Degree of spin polarisation near the Fermi level, net spin moment per atom and density of states near the Fermi level across a set of crystals of space group C2/m

In SIESTA 5.4.2, with PW91, the degree of spin polarisation near the Fermi level, net spin moment per atom and density of states near the Fermi level were calculated for 6 crystals of space group C2/m, and the table reports the results. Relaxation of the crystal structures had been done beforehand with PBEsol.

| crystal | degree of spin polarisation (%) | net moment per atom (μB) | DOS within 0.2 eV of the Fermi level (states/eV per atom) |
|---|---|---|---|
| FeNiRu2 | 3.62 | 0.574 | 1.12 |
| Co6Pd | 74.30 | 1.488 | 1.02 |
| CoCuAg2 | 69.24 | 0.423 | 0.89 |
| FeCo2 | 63.53 | 1.928 | 0.89 |
| MnAl2B6 | 4.61 | 0.258 | 0.25 |
| Al2FeB6 | 14.89 | 0.241 | 0.22 |

The largest net spin moment per atom in the table belongs to FeCo2 (1.928 μB), the smallest to Al2FeB6 (0.241 μB). In general, a larger net spin moment per atom goes with a higher density of states near the Fermi level in this table. The tendency does not hold for FeCo2 and FeNiRu2. Of the two, FeCo2 has the larger net spin moment per atom (1.928 μB against 0.574 μB), while its density of states near the Fermi level is lower: 0.89 states/eV per atom against 1.12 states/eV per atom. The 3 crystals that contain cobalt have a mean net spin moment per atom of 1.280 μB, the others one of 0.358 μB.